# A table of longitudinal speed of sound, effective hole mass, refractive index and static permittivity for crystals of space group P31m

Calculations with PBEsol, carried out in the unnamed plane-wave code, give the longitudinal speed of sound, effective hole mass, refractive index and static permittivity of the 9 crystals of space group P31m listed below.

```
crystal        longitudinal speed of sound (km/s)  hole mass (mₑ)  long-wavelength refractive index  static relative permittivity
Mg3SiGe2P3N3                                  6.6            0.35                              2.80                          11.0
Ga6PN5                                        7.0            0.40                              2.66                          12.0
Mg3Si2GeP3N3                                  7.0            0.39                              2.74                          10.6
Mg3ZnCd2Se3S3                                 4.5            0.34                              2.37                           8.5
Si3GePb2C6                                    6.8            0.43                              3.08                          13.5
Mg3Zn2CdSe3S3                                 4.7            0.34                              2.36                           8.5
Al2Ga3InN6                                    7.6            0.50                              2.39                          10.4
Si3Ge2PbC6                                    8.0            0.50                              2.92                          12.3
ZrTi2Zn3N6                                    6.9            0.44                              3.31                         100.8
```

- Si3Ge2PbC6 has the highest longitudinal speed of sound in the table, 8.0 km/s, and Mg3ZnCd2Se3S3 the lowest longitudinal speed of sound, 4.5 km/s.
- In most cases, a crystal with a larger effective hole mass also has a higher longitudinal speed of sound.
- Compared with Mg3Si2GeP3N3, Si3GePb2C6 has the larger effective hole mass (0.43 mₑ against 0.39 mₑ). Even so, its longitudinal speed of sound is lower: 6.8 km/s against 7.0 km/s.
- A mean longitudinal speed of sound of 5.4 km/s is found for the 3 crystals that contain zinc, compared with 7.2 km/s for the others.